## Films with (110) faces: mean nearest-neighbour distance and surface energy

The table lists the mean nearest-neighbour distance and surface energy of 6 films with (110) faces. All values were calculated with CHGNet 0.3.0 in the chgnet package.

| crystal | crystal structure | film | mean nearest-neighbour distance (Å) | surface energy (J/m²) |
|---|---|---|---|---|
| ScN(110) | rock salt | 16.0 Å | 2.176 | 1.512 |
| LaSO(110) | Cmce | 8.0 Å | 2.206 | 0.529 |
| Al3Co(110) | P4/mmm | 9.7 Å | 2.525 | 0.901 |
| GePb(110) | zinc blende | 6.8 Å | 2.818 | 0.263 |
| LuInAu2(110) | Heusler | 9.8 Å | 2.928 | 0.377 |
| SnPbTe2(110) | P4/mmm | 9.6 Å | 3.117 | 0.069 |

As a rule, the mean nearest-neighbour distance is smaller where the surface energy is higher. The rule is not strict. Not every pair fits. For Al3Co(110) the surface energy is 0.901 J/m² and the mean nearest-neighbour distance is 2.525 Å. For LaSO(110) they are 0.529 J/m² and 2.206 Å. The mean nearest-neighbour distance of Al3Co(110) is larger, although its surface energy is higher. The surface energy ranges from 0.069 J/m² for SnPbTe2(110) to 1.512 J/m² for ScN(110).